Results for crystals of space group Pm that contain oxygen: volume per atom and effective hole mass

The table below lists the volume per atom and effective hole mass of 13 crystals of space group Pm that contain oxygen. I calculated all values with LDA in VASP 6.6.1.

```
crystal	volume per atom (Å³)	hole mass (mₑ)
BaCaHf2O6	13.71	1.661
Mg3Zn5O8	11.46	0.726
LaLu2YO6	13.09	0.975
Na2TeH2O	17.36	0.660
Hf2GeSnO8	10.79	2.977
TaSbO5	13.53	1.964
La2LuYO6	13.90	3.972
BaCaZr2O6	14.11	1.642
Ta2VSbO10	11.49	1.759
TaNbO5	13.54	2.057
BaZr2PbO6	14.31	0.671
BaCaTi2O6	11.81	1.175
MgZn2CdO4	12.43	0.539
```

In this table I find no clear relation between the volume per atom and the effective hole mass.